Here you will find calculated values of the band gaps for 10 crystals that contain oxygen. The calculations were done with PBE in FLEUR MaX-R8.1. The calculations use structures that had first been relaxed with LDA. The mean atomic mass in the table is not a result of the calculations. It follows directly from the chemical formula.

```
crystal           mean atomic mass (u)  band gap (eV)
SrNbSO2 (P4/mmm)                    49            0.0
LiInO (P4/mmm)                      46            0.0
In2O (Pn-3m)                        82            0.0
CoO (rock salt)                     37            0.0
Hf2TiNbO8 (Pmmm)                    52            0.0
CuAuO (Cmme)                        92            0.2
Zr2SnPbO6 (Pmm2)                    60            1.6
HfTiO4 (I-4m2)                      48            2.3
Hf3TiO8 (Immm)                      59            2.8
Sr2HfTiO6 (I4/m)                    50            2.9
```

For the 4 crystals in the table that contain titanium, the band gap averages 2.0 eV, while the remaining crystals average 0.3 eV. There is no clear connection between the band gap and the mean atomic mass among these crystals.